Calculated lattice parameters a for crystals of space group P4/nmm that contain nitrogen

Listed here are 9 crystals of space group P4/nmm that contain nitrogen with their lattice parameters a. These are calculated values, obtained with PBE in GPAW, not measurements. The mean atomic mass listed here follows from the formula alone and is not an output of the calculations.

<table>
<tr><th>crystal</th><th>a (Å)</th><th>mean atomic mass (u)</th></tr>
<tr><td>SrSnN2</td><td>4.0081</td><td>59</td></tr>
<tr><td>SrRuN2</td><td>3.8557</td><td>54</td></tr>
<tr><td>SrGeN2</td><td>3.8225</td><td>47</td></tr>
<tr><td>LaNiBN</td><td>3.7402</td><td>56</td></tr>
<tr><td>SrSiN2</td><td>3.6773</td><td>36</td></tr>
<tr><td>TaNbN</td><td>3.1501</td><td>96</td></tr>
<tr><td>ZrTiN2</td><td>3.1491</td><td>42</td></tr>
<tr><td>TaVN</td><td>3.0702</td><td>82</td></tr>
<tr><td>VN</td><td>2.8847</td><td>32</td></tr>
</table>

No clear connection between the mean atomic mass and the lattice parameter a can be seen in these data. Consider SrSiN2 3.6773 Å, SrGeN2 3.8225 Å, SrSnN2 4.0081 Å. Here one element moves down its group while the rest stay the same, and the lattice parameter a increases each time.